Maximum shift of a host atom and density of states near the Fermi level of point defects in crystals that contain sulfur

This report covers 11 point defects in crystals that contain sulfur. Their maximum shift of a host atom and density of states near the Fermi level were obtained from PBE+D3(BJ) calculations carried out with VASP.

<table>
<tr><th>crystal</th><th>crystal structure</th><th>defect</th><th>max. shift of a host atom (Å)</th><th>DOS within 0.4 eV of the Fermi level (states/eV per atom)</th></tr>
<tr><td>NbW2MoS8</td><td>P3m1</td><td>W vacancy (site 1 of 2), cell of 35 atoms</td><td>0.31</td><td>0.24</td></tr>
<tr><td>TaSnS4</td><td>P2/m</td><td>Cu interstitial, cell of 25 atoms</td><td>0.24</td><td>0.32</td></tr>
<tr><td>PtSnSe3S</td><td>P3m1</td><td>Sn-on-Pt antisite, cell of 24 atoms</td><td>0.17</td><td>0.16</td></tr>
<tr><td>ReMo3S8</td><td>Pmm2</td><td>S vacancy (site 2 of 4), cell of 23 atoms</td><td>0.15</td><td>0.19</td></tr>
<tr><td>Pt2Se3S</td><td>Cm</td><td>S vacancy, cell of 35 atoms</td><td>0.14</td><td>0.28</td></tr>
<tr><td>NbVW2S8</td><td>P3m1</td><td>S-on-W antisite (site 2 of 2), cell of 36 atoms</td><td>0.10</td><td>0.38</td></tr>
<tr><td>Ta2W2Se3S5</td><td>Cm</td><td>S-on-Se antisite (site 1 of 3), cell of 24 atoms</td><td>0.07</td><td>0.43</td></tr>
<tr><td>VWS4</td><td>P-6m2</td><td>S-on-W antisite, cell of 24 atoms</td><td>0.06</td><td>0.42</td></tr>
<tr><td>NbVS4</td><td>P-6m2</td><td>Nb vacancy, cell of 23 atoms</td><td>0.05</td><td>0.56</td></tr>
<tr><td>TiMoSe2S2</td><td>P3m1</td><td>Se-on-S antisite (next to 3 Ti), cell of 24 atoms</td><td>0.05</td><td>0.27</td></tr>
<tr><td>HfNbS4</td><td>P-3m1</td><td>Hf vacancy, cell of 23 atoms</td><td>0.02</td><td>0.65</td></tr>
</table>

The density of states near the Fermi level spans the range from 0.16 states/eV per atom for the Sn-on-Pt antisite in PtSnSe3S to 0.65 states/eV per atom for the Hf vacancy in HfNbS4. Crystals with a larger maximum shift of a host atom tend to have a lower density of states near the Fermi level, though this is not a strict rule. The tendency does not hold for the S-on-W antisite in NbVW2S8 and the Se-on-S antisite in TiMoSe2S2. The maximum shift of a host atom of the S-on-W antisite in NbVW2S8 is larger, 0.10 Å compared with 0.05 Å, but its density of states near the Fermi level, 0.38 states/eV per atom, is higher than that of the Se-on-S antisite in TiMoSe2S2, 0.27 states/eV per atom. The mean density of states near the Fermi level is 0.23 states/eV per atom among the 3 crystals that contain molybdenum and 0.40 states/eV per atom among the rest.